### Calculated band gap and formation energy, crystals that contain oxygen

For 8 crystals that contain oxygen, the band gap and formation energy were calculated with revTPSS using VASP 6.6.1. The results are tabulated below.

| crystal | band gap (eV) | formation energy (eV/atom) |
|---|---|---|
| ScInO3 (cubic perovskite) | 0.0 | −1.7968 |
| CdCuSnO3 (Pmm2) | 0.0 | −0.8027 |
| Ba2ZnTeO6 (Fm-3m) | 0.8 | −2.0373 |
| Sr2NbAlO6 (I4/m) | 2.9 | −2.9937 |
| Sr2SnO4 (I4/mmm) | 2.9 | −2.5000 |
| WTeO6 (P4mm) | 0.7 | −1.3559 |
| K3NbO8 (I-42m) | 2.8 | −1.3556 |
| ThGeO4 (I4_1/amd) | 4.1 | −2.8158 |

Crystals with a larger band gap mostly had a lower formation energy. One case ran the other way: K3NbO8, with the larger band gap (2.8 eV against 0.0 eV for ScInO3), had a formation energy of −1.3556 eV/atom, higher than the −1.7968 eV/atom of ScInO3. The highest formation energy in the table was found for CdCuSnO3, at −0.8027 eV/atom. The lowest formation energy was that of Sr2NbAlO6, at −2.9937 eV/atom.